# Calculated mean nearest-neighbour distance, surface energy and work function for films with (110) faces

Each row is one of 9 films with (110) faces, with its calculated mean nearest-neighbour distance, surface energy and work function. The method was PBEsol, and the program was VASP.

| crystal | crystal structure | film | mean nearest-neighbour distance (Å) | surface energy (J/m²) | work function (eV) |
|---|---|---|---|---|---|
| NiCu(110) | P4/nmm | 3.5 Å | 2.3757 | 2.229 | 5.0 |
| AlCoNiRu(110) | F-43m | 6.1 Å | 2.4240 | 2.402 | 4.9 |
| AlNi(110) | CsCl type | 6.1 Å | 2.4341 | 1.821 | 4.8 |
| TaMo(110) | CsCl type | 18.1 Å | 2.7384 | 2.953 | 4.7 |
| HgPtSn(110) | half-Heusler | 11.3 Å | 2.7474 | 0.837 | 4.6 |
| ZrNiSn(110) | half-Heusler | 10.7 Å | 2.5604 | 2.092 | 4.1 |
| LiBi(110) | P4/mmm | 11.8 Å | 3.0830 | 0.426 | 4.0 |
| LiInCuAu(110) | F-43m | 8.8 Å | 2.6539 | 0.904 | 3.8 |
| TiN(110) | rock salt | 5.9 Å | 2.0011 | 3.041 | 3.3 |

LiBi(110) has the largest mean nearest-neighbour distance in the table, 3.0830 Å. TiN(110) has the smallest mean nearest-neighbour distance, 2.0011 Å. Sort the rows by mean nearest-neighbour distance, and the surface energy mostly falls. Compare TaMo(110) with AlNi(110). The mean nearest-neighbour distance is 2.7384 Å for TaMo(110) and 2.4341 Å for AlNi(110). The surface energy is 2.953 J/m² and 1.821 J/m². So TaMo(110) has the larger mean nearest-neighbour distance and yet the higher surface energy. The mean nearest-neighbour distance of TaMo(110) is 2.7384 Å, that of HgPtSn(110) is 2.7474 Å, nearly the same. The surface energy is 2.953 J/m² for TaMo(110) but 0.837 J/m² for HgPtSn(110).